Using the unnamed code with PBEsol0, we computed the minimum direct gaps of 12 crystals that contain indium. The results are listed in the table. The atomic positions and cell shapes came from an earlier relaxation with PBE. The column with the mean atomic mass was added from the formulas and was not an output of the calculations.

```
crystal    structure  minimum direct gap (eV)  mean atomic mass (u)
AlInSbAs        P3m1                      1.0                  84.6
In3AsP2        I-4m2                      1.3                  80.2
Sc5InN6         P2/m                      2.2                  35.3
Ga3InP4         Amm2                      2.3                  56.0
Ga3InN4         Amm2                      2.4                  47.5
Ga3InN4           Pm                      2.6                  47.5
In2MoO6     P4_2/mnm                      2.9                  46.8
Sc3InN4         Pmm2                      3.0                  38.2
Sc4InN5         C2/m                      3.0                  36.5
Sc2AlInN4         Cm                      3.4                  36.0
Al3InN4           Pm                      3.9                  31.5
ScAl2InO6     P2_1/c                      4.1                  31.0
```

Of all the crystals in the table, ScAl2InO6 had the largest minimum direct gap (4.1 eV), and AlInSbAs had the smallest minimum direct gap (1.0 eV). I found that a larger minimum direct gap usually went together with a lower mean atomic mass. This did not hold for In2MoO6 and Sc5InN6. The minimum direct gap of In2MoO6 was larger, 2.9 eV against 2.2 eV, yet its mean atomic mass was higher, 46.8 u against 35.3 u.